Computed band gaps of selected crystals that contain gallium

For 12 crystals that contain gallium, we calculated the band gaps with HSE06@PBE, using GPAW, and collect the results in the following table. We did not relax the structures again. They had already been relaxed with PBE. Unlike the other columns, the mean atomic mass does not come from the calculations but simply from the formula.

```
crystal,structure,band gap (eV),mean atomic mass (u)
Ga5Sb2AsP2,P1,1.1,72.9
Ga4InAs4P,Cm,0.8,72.4
Ga2AsP,P2_1/m,1.0,61.3
LuGaO3,I4/mcm,5.3,58.5
ZnGa4HgS8,C2,2.6,57.2
Al2Ga3As3P2,Imm2,2.0,55.0
Al5GaAs5P,Pm,2.0,50.9
GaAlP2,F-43m,2.3,39.7
Al3GaIn2N6,P31m,2.5,38.7
Ga3AlN4,P-43m,3.4,36.5
ZnAl3GaCdO8,P-1,3.6,32.6
CaAl2Ga2O7,P-1,4.9,28.8
```

The largest band gap in the table belongs to LuGaO3, with 5.3 eV, and the smallest band gap to Ga4InAs4P, with 0.8 eV. Looking down the table, one sees that the mean atomic mass mostly runs opposite to the band gap: crystals with a larger band gap usually have a lower mean atomic mass. LuGaO3 is an exception to this trend: its band gap is larger than that of Al3GaIn2N6 (5.3 eV against 2.5 eV), yet its mean atomic mass is higher (58.5 u against 38.7 u). The 3 crystals that contain oxygen have a mean band gap of 4.6 eV, compared with 2.0 eV for the remaining crystals.